**Crystals of space group P-3m1 that contain lead compared by volume per atom and density**

Listed below are 20 crystals of space group P-3m1 that contain lead together with their volume per atom and density, as calculated in VASP 6.6.1 at the PBE level. Bear in mind that the mean atomic mass is a property of the formula alone and not an output of the calculations.

```
crystal	volume per atom (Å³)	density (g/cm³)	mean atomic mass (u)
PbTeS4	27.23	4.71	77.2
PbF2	23.19	5.85	81.7
CdPbO2	16.08	9.08	87.9
Zr2Pb2O3	18.22	8.40	92.1
Ta2PbO3	14.69	11.63	102.8
SrPb2N2	21.53	8.18	106.0
PbO	18.00	10.29	111.6
SnPb5S6	26.78	6.96	112.3
Zn2Pb	22.31	8.38	112.7
SnPb2Se3	29.34	7.26	128.3
Pb3F2	24.75	8.85	131.9
SnPb5Se6	29.71	7.58	135.7
LiPb2	27.39	8.52	140.4
Pb3TeSe2	31.65	7.93	151.2
Pb3Te2Se	33.54	7.89	159.3
La2Pb	39.49	6.80	161.7
Pb4H	26.54	10.38	166.0
PbTe	35.68	7.79	167.4
CsMoPb4	30.10	9.72	176.3
Pb8H	28.98	10.56	184.3
```

- The mean atomic mass and the volume per atom tend to rise together: a higher mean atomic mass mostly goes with a larger volume per atom.
- The trend does not hold for PbO and PbTeS4. Although the mean atomic mass of PbO is higher (111.6 u against 77.2 u), its volume per atom of 18.00 Å³ is smaller than the 27.23 Å³ of PbTeS4.
- The mean volume per atom is 16.75 Å³ among the 4 crystals that contain oxygen and 28.64 Å³ among those that do not.
- The volume per atom ranges from 14.69 Å³ for Ta2PbO3 up to 39.49 Å³ for La2Pb.